The table lists the mean nearest-neighbour distance and surface energy of 14 films that contain aluminium, calculated with PET-OMAD-S in UPET 0.3.1.

```
crystal          crystal structure    film  mean nearest-neighbour distance (Å)  surface energy (J/m²)
Al5As3P2(010)                   Cm   5.9 Å                               2.3762                    0.9
AlWO4(001)                  P2_1/c  10.0 Å                               1.8679                    1.5
GaAlN2(100)                 Pmn2_1   9.5 Å                               1.8619                    2.1
AlGaAsP(11-20)                P3m1   3.9 Å                               2.3417                    0.7
AlTlAsP(11-20)                P3m1  12.3 Å                               2.4518                    0.4
Ga3AlAs4(11-20)               P3m1   6.0 Å                               2.4337                    0.6
HfNbAlC(10-10)               P-3m1   8.3 Å                               2.3099                    2.5
AlInP2(11-20)                  R3m   8.0 Å                               2.3865                    0.8
Al2GaSb3(100)                 Imm2   8.7 Å                               2.6483                    0.6
Ti2AlC(11-20)             P6_3/mmc   6.1 Å                               2.1761                    2.5
AlN(11-20)                wurtzite   7.8 Å                               1.8418                    2.4
Al2O3(001)                    C2/m  21.9 Å                               1.7790                    1.7
Al6SbAs3P2(010)                 Cm  12.1 Å                               2.4071                    0.9
AlAu2(110)                  I4/mmm   4.7 Å                               2.7374                    0.8
```

As a tendency, the surface energy is lower where the mean nearest-neighbour distance is larger. An exception: HfNbAlC(10-10) has a larger mean nearest-neighbour distance than Al2O3(001) (2.3099 Å against 1.7790 Å), and still its surface energy of 2.5 J/m² is higher than that of Al2O3(001), 1.7 J/m². The mean nearest-neighbour distance of AlGaAsP(11-20), 2.3417 Å, is close to that of HfNbAlC(10-10), 2.3099 Å. The surface energy is not: 0.7 J/m² for AlGaAsP(11-20), 2.5 J/m² for HfNbAlC(10-10).